For 7 crystals of space group Pmma that contain tin, the table gives the volume per atom and lattice parameter b. The values come from calculations with PBE, carried out in GPAW 26.7.0.

| crystal | volume per atom (Å³) | b (Å) |
|---|---|---|
| ZnCdSnO4 | 13.3 | 3.292 |
| Si3Sn | 23.8 | 4.084 |
| CuPdSn2 | 20.1 | 4.128 |
| SiGeSn | 26.3 | 4.158 |
| CuAuSn2 | 21.7 | 4.223 |
| GeSn | 30.0 | 4.393 |
| SnPb | 40.0 | 4.841 |

The lattice parameter b ranges from 3.292 Å for ZnCdSnO4 to 4.841 Å for SnPb. The lattice parameter b broadly follows the volume per atom. Compare Si3Sn with CuPdSn2. The volume per atom is 23.8 Å³ for Si3Sn and 20.1 Å³ for CuPdSn2. The lattice parameter b, however, is 4.084 Å for Si3Sn and 4.128 Å for CuPdSn2, so it is smaller for Si3Sn.